Calculated Young's modulus, density, elastic constant C44 and elastic constant C12 of crystals that contain nitrogen

Listed here are 10 crystals that contain nitrogen with their Young's modulus, density, elastic constant C44 and elastic constant C12. All values were calculated with PET-OMat-S in UPET.

```
crystal            Young's modulus (GPa)  density (g/cm³)  C44 (GPa)  C12 (GPa)
TaMoN2 (P6_3/mmc)                    590            12.06        259      218.2
Cu2PbPN (P4/mmm)                      47             7.67          1      107.9
Zr3CN2 (I4/mmm)                      370             6.97        131      163.0
Zr2CN (P4/mmm)                       390             6.88        146      149.0
InAlN2 (P4/mmm)                      299             6.40        165       45.2
Sc5RuN6 (P-3m1)                      285             5.09        146      144.5
Y3GaN4 (P-43m)                        88             4.90         44       96.1
Al5Ga2N7 (R3m)                       293             4.03        103      104.8
YSc3N (Pm-3m)                         63             3.92         37       62.5
KLiSnN2 (P-4m2)                       56             3.63          6       32.4
```

Among these crystals, the highest density belongs to TaMoN2, at 12.06 g/cm³, and the lowest to KLiSnN2, at 3.63 g/cm³. On the whole, the density follows the elastic constant C12, with a higher elastic constant C12 usually accompanied by a higher density. This does not hold for Al5Ga2N7 and InAlN2. The elastic constant C12 of Al5Ga2N7 is higher (104.8 GPa against 45.2 GPa), while its density is lower (4.03 g/cm³ against 6.40 g/cm³).